Table of maximum zone-centre phonon frequency without LO shift, density and Fermi velocity for crystals of space group Pmm2

The table below lists the maximum zone-centre phonon frequency without LO shift, density and Fermi velocity of 9 crystals of space group Pmm2, calculated with PBE in VASP 6.6.1.

```
crystal  max. phonon at Γ, no LO shift (cm⁻¹)  density (g/cm³)  mean Fermi velocity (×10⁵ m/s)
InCdAg2                                147.60              9.1                            11.4
GaBSbP                                 686.78              5.0                             7.0
TaWN2                                  584.82             15.3                             5.0
TaMoN2                                 600.16             12.0                             4.4
NiIrW2                                 220.73             17.8                             4.2
TiVGe2                                 332.19              6.6                             3.9
ZrHf2Nb                                146.68             10.4                             3.1
ScHf2Nb                                196.73              9.5                             2.9
ZrWC2                                  617.59             10.4                             2.9
```

Within this set, knowing the maximum zone-centre phonon frequency without LO shift of a crystal says little about its Fermi velocity. For InCdAg2, the maximum zone-centre phonon frequency without LO shift is 147.60 cm⁻¹ and the Fermi velocity 11.4 ×10⁵ m/s. For ZrHf2Nb, the figures are 146.68 cm⁻¹ and 3.1 ×10⁵ m/s, so a similar maximum zone-centre phonon frequency without LO shift comes with a clearly different Fermi velocity.